Data: electron affinity, band gap and ionisation energy of films that contain zinc

Below are electron affinity, band gap and ionisation energy for 13 films that contain zinc. The values were computed with r2SCAN, using VASP 6.6.1. The crystal structures were relaxed beforehand with PBEsol.

| crystal | crystal structure | film | electron affinity (eV) | band gap (eV) | ionisation energy (eV) |
|---|---|---|---|---|---|
| Zn3Cd2SeS4(11-20) | R3m | 4.0 Å | 3.4 | 2.76 | 6.21 |
| ZnHgSe2(100) | – | 11 Å, Se at the surface | 4.5 | 1.22 | 5.71 |
| Zn3CdHgS5(11-20) | R3m | 7.8 Å | 4.1 | 2.08 | 6.21 |
| BaZn2As2(101) | – | 12 Å, As at the surface | 3.9 | 0.70 | 4.62 |
| MgZnTe2(11-20) | R3m | 11.0 Å | 3.3 | 2.47 | 5.73 |
| MgZnHg3Te5(100) | Imm2 | 6.8 Å | 3.9 | 1.27 | 5.16 |
| SrZn2SbAs(11-20) | P3m1 | 8.7 Å | 2.9 | 1.08 | 3.99 |
| ZnGeAs2(11-20) | R3m | 4.0 Å | 4.4 | 1.20 | 5.56 |
| Zn3CdO4(11-20) | P3m1 | 6.6 Å | 4.7 | 1.49 | 6.14 |
| Mg4ZnO5(100) | – | 13 Å, Mg at the surface | 3.9 | 0.52 | 4.39 |
| TiZnO3(0001) | R-3 | 13.8 Å | 3.2 | 3.48 | 6.69 |
| ZnCd2Te2S(11-20) | P3m1 | 8.6 Å | 3.7 | 1.94 | 5.64 |
| Mg2ZnO3(001) | I4/mmm | 12.7 Å | 1.9 | 2.83 | 4.70 |

The table shows a tendency toward a higher ionisation energy in crystals with a larger band gap. One exception: Mg2ZnO3(001), with band gap 2.83 eV, has an ionisation energy of 4.70 eV, while Zn3CdO4(11-20), with band gap 1.49 eV, has 6.14 eV. So Mg2ZnO3(001) has the larger band gap but its ionisation energy is lower. Crystals that contain arsenic (3 of them) average 0.99 eV in band gap. The remaining crystals average 2.01 eV.